# Point defects in crystals that contain aluminium: distance to the site's neighbours, change in volume per atom and density of states near the Fermi level

For 8 point defects in crystals that contain aluminium, the distance to the site's neighbours, change in volume per atom and density of states near the Fermi level were calculated with HSEsol using the unnamed code and are given below.

| crystal | crystal structure | defect | mean distance to neighbours (Å) | change in volume (%) | DOS within 0.4 eV of the Fermi level (states/eV per atom) |
|---|---|---|---|---|---|
| Nb4Al3 | P6/mmm | Hf-doped, cell of 28 atoms | 3.057 | 0.842 | 0.59 |
| Ti2AlC | P6_3/mmc | 5.56% Sn | 2.985 | 0.314 | 0.27 |
| ZrAl2Ga | I4/mmm | Sn-doped, cell of 36 atoms | 2.957 | 1.031 | 0.24 |
| TiAl3 | Cu3Au type | Zn-doped, cell of 32 atoms | 2.772 | −0.381 | 0.42 |
| AlPt | P2_13 | 6.25% Mn | 2.704 | 0.854 | 0.11 |
| AlPt3 | P4/mbm | 25% Zn | 2.672 | 0.033 | 0.44 |
| Al3Rh2Ru | P4/mmm | Pb-doped, cell of 24 atoms | 2.643 | 3.253 | 0.15 |
| AlRu | CsCl type | Cu-doped, cell of 32 atoms | 2.527 | −0.366 | 0.60 |

With 0.60 states/eV per atom, the density of states near the Fermi level of Cu-doped AlRu is the highest in the table. That of AlPt with 6.25% Mn, 0.11 states/eV per atom, is the lowest. A general tendency is observed for the density of states near the Fermi level to fall as the change in volume per atom rises. The tendency is not followed by Hf-doped Nb4Al3 and Zn-doped TiAl3. Although the change in volume per atom of Hf-doped Nb4Al3 is larger (0.842 % against −0.381 %), its density of states near the Fermi level is higher than that of Zn-doped TiAl3 (0.59 states/eV per atom against 0.42 states/eV per atom). Hf-doped Nb4Al3 and AlPt with 6.25% Mn are nearly alike in change in volume per atom (0.842 % and 0.854 %) yet differ clearly in density of states near the Fermi level (0.59 states/eV per atom and 0.11 states/eV per atom).